**Band gap and mean nearest-neighbour distance of crystals of four elements, calculated values**

Using r2SCAN+SOC in VASP, we calculated the band gap and mean nearest-neighbour distance of 11 crystals of four elements, which the table below summarizes.

| crystal | band gap (eV) | mean nearest-neighbour distance (Å) |
|---|---|---|
| NaCSN (R3m) | 4.1 | 1.6327 |
| GaB2PN2 (P3m1) | 1.0 | 1.6526 |
| AlB2PN2 (P3m1) | 0.3 | 1.6542 |
| InB2PN2 (P3m1) | 0.5 | 1.6694 |
| NaSeCN (R3m) | 3.5 | 1.6866 |
| SrCaOsH6 (F-43m) | 2.7 | 1.9253 |
| Sc2AlInN4 (P4/mmm) | 1.3 | 2.1062 |
| Sc2AlGaN4 (P4/mmm) | 0.8 | 2.1412 |
| Sn3PbSeS3 (P4/mmm) | 0.0 | 2.9445 |
| Sn3PbSe2S2 (P4/mmm) | 0.0 | 2.9700 |
| Sn3PbSe3S (P4/mmm) | 0.0 | 2.9932 |

In the series AlB2PN2 0.3 eV, GaB2PN2 1.0 eV, InB2PN2 0.5 eV, the band gap does not change in one direction down the group. The band gap mostly decreases as the mean nearest-neighbour distance increases. Sc2AlInN4 departs from this trend. Its mean nearest-neighbour distance is larger than that of AlB2PN2 (2.1062 Å against 1.6542 Å), yet its band gap is larger (1.3 eV against 0.3 eV). Crystals that contain lead, 3 in number, have a mean band gap of 0.0 eV, whereas the others have one of 1.8 eV. Although their mean nearest-neighbour distance is almost equal, at 1.6542 Å for AlB2PN2 and 1.6866 Å for NaSeCN, the two differ clearly in band gap: 0.3 eV against 3.5 eV.